# Bulk modulus, density, shear modulus and mean nearest-neighbour distance across elemental crystals

The table below lists bulk modulus, density, shear modulus and mean nearest-neighbour distance for 10 elemental crystals. All values are calculated, using SCAN in VASP 6.6.1.

| crystal | structure | bulk modulus (GPa) | density (g/cm³) | shear modulus (GPa) | mean nearest-neighbour distance (Å) |
|---|---|---|---|---|---|
| Au | fcc | 167.87 | 19.15 | 14.16 | 2.8907 |
| Ag | bcc | 119.14 | 10.47 | 22.36 | 2.8115 |
| Sn | diamond | 41.90 | 5.59 | 23.07 | 2.8394 |
| Fe | bcc | 177.45 | 8.07 | 24.04 | 2.4621 |
| Ge | Pm-3m | 79.18 | 6.28 | 28.98 | 2.6775 |
| Zr | fcc | 89.07 | 6.53 | 33.62 | 3.2013 |
| Cu | fcc | 168.72 | 9.36 | 62.94 | 2.5165 |
| Si | P6_3/mmc | 99.67 | 2.33 | 68.05 | 2.3457 |
| Fe | fcc | 351.72 | 9.43 | 210.31 | 2.4051 |
| Ir | fcc | 406.37 | 23.50 | 270.76 | 2.6781 |

- Ir has the highest bulk modulus, at 406.37 GPa. Sn has the lowest, at 41.90 GPa.
- There is a rough trend. A higher bulk modulus mostly comes with a higher density.
- The trend breaks for Fe (bcc) and Ag. Their bulk moduli are 177.45 GPa and 119.14 GPa, their densities 8.07 g/cm³ and 10.47 g/cm³. So Fe (bcc) has the higher bulk modulus but a lower density.
- There is a further exception in Si and Ge. Si has the higher bulk modulus (99.67 GPa against 79.18 GPa), but its density of 2.33 g/cm³ is lower than the 6.28 g/cm³ of Ge.